Calculated maximum atomic spin moment and density of states near the Fermi level for point defects in crystals that contain oxygen

The maximum atomic spin moment and density of states near the Fermi level given here for 10 point defects in crystals that contain oxygen were obtained by calculation, using PBEsol as implemented in GPAW 26.7.0.

```
crystal    crystal structure                                            defect  max. spin moment of an atom (μB)  DOS within 0.4 eV of the Fermi level (states/eV per atom)
NbV2WO8                 Cmm2  Nb-on-V antisite (site 2 of 2), cell of 24 atoms                             1.606                                                       0.41
NbVO4                P-42_1m                                           12.5% H                             1.892                                                       0.40
InCuSnO4                Imma               In-on-Cu antisite, cell of 28 atoms                             0.342                                                       0.19
Ba2TiRuO6             P4/mmm                                           16.7% H                             0.252                                                       0.29
CoPtO2                  R-3m                        Fe-doped, cell of 28 atoms                             0.760                                                       0.35
CoNi2O3                P-3m1                      Co vacancy, cell of 23 atoms                             2.200                                                       0.96
VClO                       –                                   12.5% Se, sheet                             1.799                                                       0.70
Fe3Co3O8                R-3m        Co vacancy (6-fold site), cell of 27 atoms                             2.273                                                       0.74
Al2NiO4               spinel                        Sb-doped, cell of 28 atoms                             1.448                                                       0.31
NbV3O8                  Cmmm         V vacancy (site 1 of 2), cell of 23 atoms                             1.084                                                       0.36
```

The highest density of states near the Fermi level in the table belongs to the Co vacancy in CoNi2O3, at 0.96 states/eV per atom. The lowest belongs to the In-on-Cu antisite in InCuSnO4, at 0.19 states/eV per atom. Crystals with a larger maximum atomic spin moment mostly have a higher density of states near the Fermi level as well, though not in every case. Compare NbVO4 with 12.5% H with the Nb-on-V antisite in NbV2WO8. Although NbVO4 with 12.5% H has the larger maximum atomic spin moment (1.892 μB, against 1.606 μB for the Nb-on-V antisite in NbV2WO8), its density of states near the Fermi level of 0.40 states/eV per atom is lower than the 0.41 states/eV per atom of the Nb-on-V antisite in NbV2WO8. Averaged over the 3 crystals that contain cobalt, the density of states near the Fermi level is 0.68 states/eV per atom. For the remaining crystals the mean is 0.38 states/eV per atom.